Calculated shear modulus and volume per atom are tabulated for 15 crystals that contain titanium. Calculations were done with MACE-MPA-0 in MACE.

| crystal | structure | shear modulus (GPa) | volume per atom (Å³) |
|---|---|---|---|
| TiTaGe2 | Pmm2 | 45 | 16.380 |
| BaSr2Ti3O9 | P3m1 | 59 | 12.726 |
| TiNi5Si2B | Amm2 | 60 | 10.919 |
| TiNiWMo | F-43m | 63 | 14.633 |
| ZrTi3Al3Ga | Pm | 65 | 16.773 |
| TiIrMo2O8 | P2/m | 67 | 11.586 |
| ZrHf4Ti3O4 | Cm | 68 | 14.352 |
| Ti5NiSiPbB | Pm | 68 | 15.218 |
| TiCo8Mo3 | P-4m2 | 76 | 12.191 |
| Ti3CoNi2Si2Ge | Pm | 79 | 13.395 |
| ZrHfTi2Mo2N6 | Pm | 99 | 10.720 |
| Ti3MoCN3 | Amm2 | 146 | 9.763 |
| TiRuMo2N4 | P3m1 | 148 | 9.807 |
| TiVMo6N8 | P-3m1 | 173 | 9.842 |
| Ti2Ta3NbC6 | C2 | 215 | 10.882 |

The largest volume per atom is found for ZrTi3Al3Ga (16.773 Å³), the smallest for Ti3MoCN3 (9.763 Å³). A larger volume per atom mostly goes with a lower shear modulus here. Compare ZrHf4Ti3O4 (volume per atom 14.352 Å³, shear modulus 68 GPa) with TiNi5Si2B (volume per atom 10.919 Å³, shear modulus 60 GPa). ZrHf4Ti3O4 has the larger volume per atom, yet the higher shear modulus. A mean volume per atom of 10.033 Å³ is found for the 4 crystals that contain nitrogen, against 13.550 Å³ for the rest. For ZrHfTi2Mo2N6 and Ti2Ta3NbC6, the volume per atom is nearly identical (10.720 Å³, 10.882 Å³), while the shear modulus is clearly different (99 GPa, 215 GPa).